Crystals of space group I4/mmm and their elastic constant C13 and shear modulus

This table covers 6 crystals of space group I4/mmm. Their elastic constant C13 and shear modulus were calculated with PBEsol using the unnamed plane-wave code.

```
crystal  C13 (GPa)  shear modulus (GPa)
ZrV2C3       116.4               183.77
NaLi4F5       36.2                42.86
Ta2NbW5      189.2               117.90
ThGeSe        66.4                54.80
TaPd8        185.1                76.28
CsAgO         14.7                 8.97
```

The shear modulus ranges from 8.97 GPa for CsAgO to 183.77 GPa for ZrV2C3. The shear modulus and the elastic constant C13 mostly rise together in this table. ZrV2C3 runs against this tendency: its shear modulus of 183.77 GPa is higher than that of Ta2NbW5 (117.90 GPa), yet its elastic constant C13, 116.4 GPa, is lower than the 189.2 GPa of Ta2NbW5.